## Density and volume per atom of crystals of space group I-4

We calculated the density and volume per atom of 20 crystals of space group I-4 with MACE-MPA-0, using MACE. The results are collected in the table. The mean atomic mass was not a result of the calculations. It follows from the formula.

```
crystal     mean atomic mass (u)  density (g/cm³)  volume per atom (Å³)
Hf2NbVO8                   52.40            7.887                 11.03
LaScAlBiO6                 51.58            6.998                 12.24
Zr2HfGeO8                  46.80            6.892                 11.28
GaCd2AgO4                  58.30            6.202                 15.61
BaSrAgSbO6                 55.06            6.142                 14.88
Ga2HgTe4                  121.49            5.977                 33.75
GaCuBTe4                   93.50            5.811                 26.72
CdCu2GeTe4                102.82            5.708                 29.91
ZnCu2GeTe4                 96.94            5.676                 28.36
LaYScAlO6                  39.57            5.537                 11.87
YV2InO8                    36.13            5.031                 11.93
YNbSi2O8                   30.50            4.867                 10.41
Ti2SiGeO8                  27.04            4.769                  9.41
Al2CdTe4                   96.68            4.708                 34.10
ZnAg2SnS4                  66.01            4.635                 23.65
GaInCu2S4                  54.98            4.447                 20.53
TiZnCu2S4                  46.07            3.934                 19.45
AlGaCdS4                   48.19            3.428                 23.34
Al2AsPO8                   23.99            2.357                 16.90
MgSO4                      20.06            1.863                 17.88
```

The largest volume per atom in the table was found for Al2CdTe4, at 34.10 Å³. The smallest volume per atom was that of Ti2SiGeO8, at 9.41 Å³. On the whole, the volume per atom tended to be larger where the mean atomic mass was higher.

An exception to this was found in Hf2NbVO8 compared with MgSO4: 52.40 u against 20.06 u for the mean atomic mass, which is higher for Hf2NbVO8, but 11.03 Å³ against 17.88 Å³ for the volume per atom, which is smaller for Hf2NbVO8. Another case that did not fit was Zr2HfGeO8 compared with Al2AsPO8. With 46.80 u, Zr2HfGeO8 had the higher mean atomic mass of the two (Al2AsPO8: 23.99 u). Its volume per atom, however, was smaller, with 11.28 Å³ for Zr2HfGeO8 and 16.90 Å³ for Al2AsPO8. The 5 crystals that contain tellurium had a mean volume per atom of 30.57 Å³, the others one of 15.36 Å³. Some of these crystals exist only on paper, and calculations of this kind do not tell whether they can be made.